For this table we calculated the transverse speed of sound and longitudinal speed of sound of 10 crystals that contain titanium, using PET-OMat-S as implemented in UPET 0.3.1. No calculation was needed for the mean atomic mass, because it is set by the formula of each crystal.

| crystal | structure | mean atomic mass (u) | transverse speed of sound (km/s) | longitudinal speed of sound (km/s) |
|---|---|---|---|---|
| Ti2PdPtGe4 | Pm | 86 | 2.036 | 4.40 |
| TiNb2VO8 | C2/m | 34 | 4.027 | 7.72 |
| Ti2Al5Co | P4/mmm | 36 | 4.208 | 7.25 |
| TiVIrMo | F-43m | 97 | 3.092 | 5.76 |
| TiPdGe | half-Heusler | 76 | 2.788 | 5.41 |
| Zr2TiPdSi4 | Pm | 56 | 2.976 | 5.97 |
| Ti2FeCo | Heusler | 53 | 3.115 | 6.11 |
| Hf5TiN6 | P2/m | 85 | 3.346 | 5.92 |
| TiTaCrN3 | P3m1 | 54 | 3.509 | 6.64 |
| HfTi2VN4 | P2/m | 48 | 4.301 | 7.58 |

Of all entries, Ti2PdPtGe4 has the lowest transverse speed of sound and HfTi2VN4 the highest, at 2.036 km/s and 4.301 km/s respectively. On the whole, transverse speed of sound and longitudinal speed of sound rise together here: a higher transverse speed of sound usually comes with a higher longitudinal speed of sound.

An example that goes the other way: the transverse speed of sound of Ti2Al5Co (4.208 km/s) is higher than that of TiNb2VO8 (4.027 km/s), and still Ti2Al5Co has a lower longitudinal speed of sound, 7.25 km/s compared with 7.72 km/s. The 3 crystals that contain palladium have a mean transverse speed of sound of 2.600 km/s. The others average 3.657 km/s.